Calculated mean nearest-neighbour distance and density for crystals that contain yttrium

We ran LDA calculations in Quantum ESPRESSO for 12 crystals that contain yttrium, and the table gives their mean nearest-neighbour distance and density. The mean atomic mass is not a result of the calculations. It follows directly from the formula.

| crystal | structure | mean nearest-neighbour distance (Å) | mean atomic mass (u) | density (g/cm³) |
|---|---|---|---|---|
| YScSi2O7 | C2 | 1.71 | 27 | 3.9 |
| YSc5N6 | C2/m | 2.20 | 33 | 4.8 |
| YSc2N3 | P4/mmm | 2.23 | 37 | 5.1 |
| Y2Sc3AlN6 | P3m1 | 2.24 | 35 | 5.1 |
| Y2Sc4AlInN8 | Fmmm | 2.19 | 38 | 5.5 |
| YTiO3 | Pnma | 2.03 | 37 | 5.6 |
| YN | rock salt | 2.41 | 51 | 6.1 |
| YCoO3 | R-3c | 1.94 | 39 | 6.7 |
| Y3PbC | Pm-3m | 2.61 | 97 | 7.2 |
| LaYRu4Si4 | Cmmm | 2.51 | 74 | 7.5 |
| YSn3 | Cu3Au type | 3.25 | 111 | 7.6 |
| YPtSb | half-Heusler | 2.80 | 135 | 9.9 |

The mean atomic mass and the mean nearest-neighbour distance tend to rise together: a higher mean atomic mass usually comes with a larger mean nearest-neighbour distance. YCoO3 and Y2Sc3AlN6 go against this. The mean atomic mass is 39 u for YCoO3 and 35 u for Y2Sc3AlN6, while the mean nearest-neighbour distance is 1.94 Å for YCoO3 and 2.24 Å for Y2Sc3AlN6, so YCoO3 has the smaller mean nearest-neighbour distance despite its higher mean atomic mass. YTiO3 and YSc5N6 also go against the tendency. The mean atomic mass of YTiO3 is higher, at 37 u compared with 33 u for YSc5N6, but its mean nearest-neighbour distance is smaller, with 2.03 Å against 2.20 Å. For the mean nearest-neighbour distance, the two ends of the table are YScSi2O7 at 1.71 Å and YSn3 at 3.25 Å.

As is usual for LDA, the volumes are likely slightly too small and the densities slightly too high.